# Crystals of space group R-3m, computed minimum direct gap, density and mean nearest-neighbour distance

This table holds calculated minimum direct gap, density and mean nearest-neighbour distance for 8 crystals of space group R-3m. The calculations used PBE+rVV10L as implemented in VASP 6.6.1. The column of mean atomic mass comes from the chemical formula alone.

| crystal | minimum direct gap (eV) | density (g/cm³) | mean atomic mass (u) | mean nearest-neighbour distance (Å) |
|---|---|---|---|---|
| CdPbI4 | 2.163 | 5.751 | 137.9 | 3.14 |
| HgPbI4 | 1.553 | 6.327 | 152.6 | 3.15 |
| NaInSe2 | 1.156 | 5.036 | 73.9 | 2.85 |
| LiInSe2 | 0.996 | 5.354 | 69.9 | 2.79 |
| PbAs2Te2O2 | 0.573 | 7.202 | 92.0 | 2.58 |
| PbAs2Te2S2 | 0.410 | 6.205 | 96.6 | 2.81 |
| Bi2Te3 | 0.273 | 7.647 | 160.2 | 3.12 |
| PbAs2Te2Se2 | 0.212 | 6.696 | 110.0 | 2.87 |

In most cases, the mean nearest-neighbour distance is larger where the mean atomic mass is higher. One case against the trend: for PbAs2Te2O2 the mean atomic mass is 92.0 u and the mean nearest-neighbour distance is 2.58 Å, for NaInSe2 the mean atomic mass is 73.9 u and the mean nearest-neighbour distance is 2.85 Å. The higher mean atomic mass here comes with the smaller mean nearest-neighbour distance. HgPbI4 has the largest mean nearest-neighbour distance in the table (3.15 Å), and PbAs2Te2O2 has the smallest mean nearest-neighbour distance (2.58 Å). PbAs2Te2O2 2.58 Å, PbAs2Te2S2 2.81 Å, PbAs2Te2Se2 2.87 Å: one element replaced down the group, the mean nearest-neighbour distance up at each step.

Whether each crystal can actually be made is not settled by these calculations. Some are known only on paper.